**Table of Poisson's ratio, bulk modulus and band gap for crystals of three elements**

For 7 crystals of three elements, the Poisson's ratio, bulk modulus and band gap were calculated with PBE+D3(BJ) using the unnamed code, and the results are given below. The mean atomic mass is not a calculated result but follows from the formula.

| crystal | Poisson's ratio | bulk modulus (GPa) | band gap (eV) | mean atomic mass (u) |
|---|---|---|---|---|
| GaInSe2 (C2/m) | 0.23 | 29.40 | 0.675 | 85.6 |
| YIO (P4/nmm) | 0.22 | 36.10 | 3.433 | 77.3 |
| HfPtS4 (C2/m) | 0.27 | 38.24 | 0.417 | 83.6 |
| SnTeSe (P3m1) | 0.43 | 56.11 | 0.000 | 108.4 |
| ReMoS4 (Pm) | 0.22 | 56.30 | 0.000 | 68.4 |
| MoSeS (R3m) | 0.21 | 59.76 | 0.673 | 69.0 |
| WMo3S8 (Pmm2) | 0.20 | 62.30 | 0.769 | 60.7 |

Most crystals with a higher Poisson's ratio also show a higher mean atomic mass, although the pattern is not strict. Against this tendency, HfPtS4 combines a higher Poisson's ratio than GaInSe2 (0.27 against 0.23) with a mean atomic mass that is lower (83.6 u against 85.6 u). The highest Poisson's ratio in the table belongs to SnTeSe (0.43), the lowest to WMo3S8 (0.20). The 3 crystals that contain molybdenum have a mean Poisson's ratio of 0.21, the others a mean of 0.29.